Calculated Young's modulus, bulk modulus and density for crystals that contain hydrogen

Using CP2K 2026.2 at the PBE+D3 level, we have calculated the Young's modulus, bulk modulus and density of 7 crystals that contain hydrogen, and the table below sets them side by side. We should add that the mean atomic mass does not come from the calculations, since it is fixed by the chemical formula alone.

```
crystal  structure  Young's modulus (GPa)  mean atomic mass (u)  bulk modulus (GPa)  density (g/cm³)
H4NF        P6_3mc                   16.7                   6.2               34.59              1.0
AlH3         Fd-3m                   74.9                   7.5               33.91              1.1
AlGaH6        Imma                   70.5                  12.8               32.89              1.8
K4HF3       P4/mmm                   35.6                  26.8               24.86              2.2
GaH3         Fd-3m                   67.8                  18.2               32.86              2.4
CsRbH2        R-3m                   18.1                  55.1                9.61              3.1
LiAgH2        R-3m                   44.5                  29.2               35.73              4.7
```

The density is highest for LiAgH2, where it reaches 4.7 g/cm³, and lowest for H4NF, where it comes to 1.0 g/cm³. The table suggests that the density generally follows the mean atomic mass: crystals whose mean atomic mass is higher mostly have a density that is higher too. The tendency does not hold for K4HF3 and GaH3. With a higher mean atomic mass (26.8 u against 18.2 u), K4HF3 still has a lower density (2.2 g/cm³ against 2.4 g/cm³). Density is the mean atomic mass over the volume per atom, so the heavier atoms of K4HF3 are outweighed by the space they fill. Each takes up 19.853 Å³, against 12.465 Å³ in GaH3, and this is why K4HF3 is the less dense crystal.